PBEsol calculations in GPAW 26.7.0 with local orbitals gave the band gaps listed here for 8 crystals with the rock-salt structure. The mean atomic mass follows directly from the formula.

```
crystal  band gap (eV)  mean atomic mass (u)
MgS              2.741                  28.2
ZnO              0.838                  40.7
AgCl             0.712                  71.7
CdS              0.152                  72.2
GeTe             0.151                 100.1
SnP              0.000                  74.8
SnTe             0.000                 123.2
SnAs             0.000                  96.8
```

- Broadly, mean atomic mass and band gap run opposite, so a higher mean atomic mass usually means a smaller band gap.
- Compare GeTe and SnP: the mean atomic mass is 100.1 u against 74.8 u, so higher for GeTe, but the band gap of GeTe, 0.151 eV, is larger than the 0.000 eV of SnP.
- For the 3 crystals that contain tin, the band gap averages 0.000 eV. For the others it averages 0.919 eV.